For 11 crystals of space group R3 that contain oxygen, the table gives the lattice parameter a and effective electron mass as we calculate them with PBE, using SIESTA 5.4.2. The column of mean atomic masses needs no calculation, since the formula fixes it.

```
crystal,mean atomic mass (u),a (Å),electron mass (mₑ)
ScAl2GaO6,26.46,5.0389,0.46
Al2GaInO6,33.45,5.0945,0.28
Li2NbAsO6,27.77,5.1334,1.02
ScGa3O6,35.01,5.1655,0.30
AlGa2InO6,37.72,5.1799,0.22
LuAlGa2O6,43.74,5.2124,0.30
ScGa2InO6,39.52,5.2822,0.28
AlGaIn2O6,42.23,5.3300,0.19
HfZn2SnO6,52.40,5.3608,0.28
YScAlInO6,37.17,5.4128,0.44
AlIn3O6,46.74,5.4324,0.18
```

Crystals with a larger lattice parameter a mostly have a higher mean atomic mass as well. The tendency does not hold for YScAlInO6 and LuAlGa2O6. Although YScAlInO6 has the larger lattice parameter a of the two, 5.4128 Å against 5.2124 Å, its mean atomic mass of 37.17 u is lower than the 43.74 u of LuAlGa2O6.

The results say nothing about whether all of these crystals can be made. Some of them exist only on paper.